The table below lists the Debye temperature and density of 6 crystals of three elements. All values were calculated with PBE in Quantum ESPRESSO 7.5.

```
crystal  structure  elastic Debye temperature (K)  density (g/cm³)
Sc4SN3       Pm-3m                         769.45              4.0
Y3TiN4       Pm-3m                         666.74              5.7
TiSnO4        Cmmm                         618.56              5.5
TiSiO4       F-43m                         458.90              1.9
Ca3PI3       Pm-3m                         235.37              3.7
K2ReCl6      Fm-3m                         153.75              3.1
```

Looking at the density column, Y3TiN4 comes out on top with 5.7 g/cm³ and TiSiO4 at the bottom with 1.9 g/cm³. As a general tendency, the Debye temperature and the density rise together: crystals whose Debye temperature is higher usually have a higher density. One exception is Sc4SN3 compared with Y3TiN4: its Debye temperature is higher, 769.45 K against 666.74 K, but its density of 4.0 g/cm³ is lower than the 5.7 g/cm³ of Y3TiN4.